The net spin moment per atom and work function in this table came from PW91 calculations run in SIESTA, one for each of the 11 films that contain cobalt. All the crystal structures had been relaxed beforehand with PBE, and those were the structures the calculations used.

```
crystal         crystal structure    film  net moment per atom (μB)  work function (eV)
CoRu(001)                    P2/m   6.4 Å                       0.7                 4.8
FeCoPd2(110)                 Pmmm   4.4 Å                       1.5                 4.8
CoPd(001)                   Fd-3m   7.5 Å                       1.1                 4.6
MnCoNi2(110)                 Pmmm   8.3 Å                       1.7                 4.4
Co4Pd(010)                   Immm   7.1 Å                       1.5                 4.4
Co3Ag(100)                 I4/mmm   7.4 Å                       1.3                 4.2
BaCoCuAs2(100)              I-4m2   4.1 Å                       0.0                 4.1
La2CoRuO6(010)             P2_1/c   8.6 Å                       0.5                 4.0
FeCoNi(11-20)                P3m1   3.8 Å                       1.8                 4.0
Al4Co(10-11)                 R-3m   9.8 Å                       0.1                 3.9
Fe2Co3(001)                I4/mmm  14.2 Å                       2.1                 3.7
```

We looked for a link between work function and net spin moment per atom and, for these crystals, did not find a clear one. Among the 3 crystals that contain iron, the average net spin moment per atom was 1.8 μB, against 0.9 μB among all the others. The largest net spin moment per atom in the table belonged to Fe2Co3(001) (2.1 μB), and the smallest net spin moment per atom belonged to BaCoCuAs2(100) (0.0 μB).